**Band gaps of crystals of space group P2 that contain oxygen**

Band gaps were calculated for 11 crystals of space group P2 that contain oxygen with GLLB-SC in GPAW and are collected below. Relaxation was done separately, with PBEsol. Mean atomic mass is not a calculated result. It follows from the formula.

| crystal | mean atomic mass (u) | band gap (eV) |
|---|---|---|
| Li6NbAsO8 | 21.1 | 5.6 |
| SnSiO4 | 35.1 | 5.6 |
| YScNb2O8 | 37.3 | 5.9 |
| Ge3SnO8 | 38.7 | 3.6 |
| ZrHfTi2O8 | 41.1 | 5.3 |
| ZnCdMo2O8 | 41.5 | 3.9 |
| SiSn3O8 | 42.7 | 3.9 |
| HfSiO4 | 45.1 | 8.3 |
| GeSn3O8 | 46.4 | 3.4 |
| YScTa2O8 | 52.0 | 6.9 |
| TaNbIn2O8 | 52.6 | 5.9 |

The table gives no clear link between band gap and mean atomic mass. 4 crystals contain tin. Their mean band gap is 4.1 eV, against 6.0 eV for the rest. Of all entries, HfSiO4 has the largest band gap and GeSn3O8 the smallest (8.3 eV and 3.4 eV).